The table lists the distance to the site's neighbours and substitution energy of 8 niobium-doped crystals that contain selenium, all calculated with MACE-MPA-0+D3(BJ) in MACE.

| crystal | crystal structure | defect | mean distance to neighbours (Å) | substitution energy (eV) |
|---|---|---|---|---|
| WTeSe | – | Nb-doped, sheet, cell of 36 atoms | 2.6878 | -1.3 |
| WSe2 | P6_3/mmc | Nb-doped, cell of 24 atoms | 2.5749 | -0.9 |
| WMoTeSe3 | P3m1 | Nb-doped, cell of 24 atoms | 2.6702 | -0.9 |
| WSeS | P-6m2 | Nb-doped, cell of 24 atoms | 2.4630 | -0.6 |
| MoSeS | P-6m2 | Nb-doped, cell of 24 atoms | 2.4562 | -0.4 |
| Mo2SeS3 | P-6m2 | Nb-doped, cell of 36 atoms | 2.5061 | -0.4 |
| WMoSeS3 | P3m1 | Nb-doped, cell of 24 atoms | 2.4526 | -0.4 |
| ZrSn2Se2S4 | P3m1 | Nb-doped, cell of 36 atoms | 2.5671 | 1.9 |

Nb-doped WTeSe has the lowest substitution energy of the set and Nb-doped ZrSn2Se2S4 the highest, with -1.3 eV and 1.9 eV. The distance to the site's neighbours and the substitution energy mostly move in opposite directions in this table.

One exception involves Nb-doped ZrSn2Se2S4 and Nb-doped WSeS. Although Nb-doped ZrSn2Se2S4 has the larger distance to the site's neighbours, with 2.5671 Å against 2.4630 Å, its substitution energy of 1.9 eV is higher than that of Nb-doped WSeS, -0.6 eV. The distance to the site's neighbours hardly separates Nb-doped WSe2 from Nb-doped ZrSn2Se2S4, at 2.5749 Å and 2.5671 Å, while the substitution energy does, at -0.9 eV and 1.9 eV.

All defects here are neutral. Their energies assume that atoms are exchanged with the pure elements.